## Point defects in crystals that contain nitrogen: change in volume per atom, maximum gap near the Fermi level and distance to the site's neighbours

The table below gives the change in volume per atom, maximum gap near the Fermi level and distance to the site's neighbours of 10 point defects in crystals that contain nitrogen. All values were obtained from PBEsol calculations carried out in VASP.

| crystal | crystal structure | defect | change in volume (%) | max. gap near the Fermi level (eV) | mean distance to neighbours (Å) |
|---|---|---|---|---|---|
| YGa3N4 | P3m1 | Si-doped, cell of 32 atoms | −0.5 | 1.233 | 1.803 |
| Sr2SiCN4 | C2/m | Sb-doped, cell of 32 atoms | 0.1 | 1.116 | 1.910 |
| YSc2InN4 | Pmm2 | 12.5% C, +2% biaxial strain in the (001) plane | 0.6 | 0.238 | 2.355 |
| Si3N4 | P6_3/m | 3.12% C | 0.7 | 2.816 | 1.808 |
| Sc3In2N5 | R-3m | 6.67% C | 0.7 | 0.976 | 2.274 |
| TaNbN2 | Imm2 | 20% Zr | 1.1 | 0.392 | 2.267 |
| AlGa2N3 | Cm | 8.33% C | 1.1 | 2.059 | 1.962 |
| ScIn3N4 | Pm | Pb-doped, cell of 32 atoms | 1.9 | 0.391 | 2.234 |
| Sc3InN4 | P2/c | 16.7% Ca | 3.1 | 1.174 | 2.345 |
| Ge3N4 | I-43d | 8.33% In | 3.3 | 1.586 | 2.079 |

YSc2InN4 with 12.5% C shows the largest distance to the site's neighbours (2.355 Å) and Si-doped YGa3N4 the smallest (1.803 Å). Broadly speaking, the maximum gap near the Fermi level and the distance to the site's neighbours move in opposite directions: where the former is larger, the latter is usually smaller. This tendency is not without exceptions. Sc3InN4 with 16.7% Ca has a larger maximum gap near the Fermi level than Pb-doped ScIn3N4 (1.174 eV against 0.391 eV), yet its distance to the site's neighbours is larger (2.345 Å against 2.234 Å). Separating the table into the 4 crystals that contain indium and the others gives mean distances to the site's neighbours of 2.302 Å and 1.972 Å respectively.